The band gap and volume per atom of crystals that contain magnesium

Using CP2K with PBEsol, the band gap and volume per atom were calculated for 16 crystals that contain magnesium, and the results are gathered in the table.

| crystal | band gap (eV) | volume per atom (Å³) |
|---|---|---|
| MgZn3Cl8 (Immm) | 2.9 | 20.93 |
| Mg2As2O7 (C2/m) | 2.8 | 12.17 |
| MgB2 (P6/mmm) | 0.0 | 9.62 |
| MgPtSb (half-Heusler) | 0.0 | 21.21 |
| MgNiBi (half-Heusler) | 0.0 | 20.49 |
| MgZr4O8 (R-3m) | 0.0 | 13.86 |
| Mg2Si (antifluorite) | 0.2 | 21.19 |
| LiMgBi (half-Heusler) | 0.0 | 23.70 |
| MgZnO2 (R3m) | 1.4 | 12.14 |
| Rb2BaMgP2O8 (P-3m1) | 4.9 | 14.22 |
| MgSiS3 (R-3) | 1.5 | 18.03 |
| SrMgTi2O6 (Fm-3m) | 1.9 | 11.53 |
| K2BaMgP2O8 (P-3m1) | 5.2 | 13.41 |
| MgZn2S3 (I-4m2) | 2.3 | 20.39 |
| Sr2MgSO6 (Fm-3m) | 1.7 | 10.90 |
| MgMoO4 (I4_1/amd) | 3.7 | 12.71 |

For these crystals, the band gap and the volume per atom appear to vary independently of each other. Taken as a group, the 8 crystals that contain oxygen show a mean band gap of 2.7 eV. For the remaining crystals the mean is 0.9 eV.